Table of minimum optical phonon frequency, formation energy, density and maximum zone-centre phonon frequency without LO shift for crystals of space group C222

The minimum optical phonon frequency, formation energy, density and maximum zone-centre phonon frequency without LO shift listed here for 13 crystals of space group C222 are calculated values (SevenNet-l3i5, SevenNet).

\begin{tabular}{lrrrr}
\hline
crystal & min. optical phonon at Γ (cm⁻¹) & formation energy (eV/atom) & density (g/cm³) & max. phonon at Γ, no LO shift (cm⁻¹) \\
\hline
ZrTi2NbO8 & 61 & -2.940 & 4.3 & 740.25 \\
HfTi2O6 & 18 & -3.099 & 3.1 & 959.86 \\
Si2CO6 & -133 & -2.085 & 2.6 & 1219.98 \\
In8AuSb & 22 & -0.071 & 7.5 & 118.05 \\
NbSi2O6 & 32 & -2.544 & 2.6 & 1098.37 \\
ZnBe2Br6 & -39 & -0.980 & 2.9 & 555.10 \\
GaAlSb2 & 43 & 0.044 & 5.9 & 210.80 \\
In8CdNi & 24 & -0.056 & 7.2 & 153.87 \\
Hf2TiO6 & 48 & -3.188 & 4.0 & 960.21 \\
In8CdAu & 21 & -0.065 & 7.7 & 127.25 \\
InPd2Ge & -53 & -0.238 & 9.4 & 194.94 \\
In8CdPd & 23 & -0.126 & 7.3 & 141.43 \\
Ta3Al4Ni2 & -64 & -0.157 & 9.1 & 326.79 \\
\hline
\end{tabular}

If the table is split, the 5 crystals that contain oxygen come to a mean density of 3.3 g/cm³, the rest to 7.1 g/cm³. Sorting by maximum zone-centre phonon frequency without LO shift roughly reverses the order by density, with lower densities mostly among crystals of higher maximum zone-centre phonon frequency without LO shift.

An exception: InPd2Ge has a higher maximum zone-centre phonon frequency without LO shift than In8AuSb (194.94 cm⁻¹ against 118.05 cm⁻¹), yet its density is higher (9.4 g/cm³ against 7.5 g/cm³). The same deviation occurs for Ta3Al4Ni2 and In8CdNi. With 326.79 cm⁻¹ against 153.87 cm⁻¹, Ta3Al4Ni2 has the higher maximum zone-centre phonon frequency without LO shift, yet its density of 9.1 g/cm³ is higher than the 7.2 g/cm³ of In8CdNi.

The table lists imaginary phonon frequencies as negative numbers. Any such value means the structure is unstable in this form.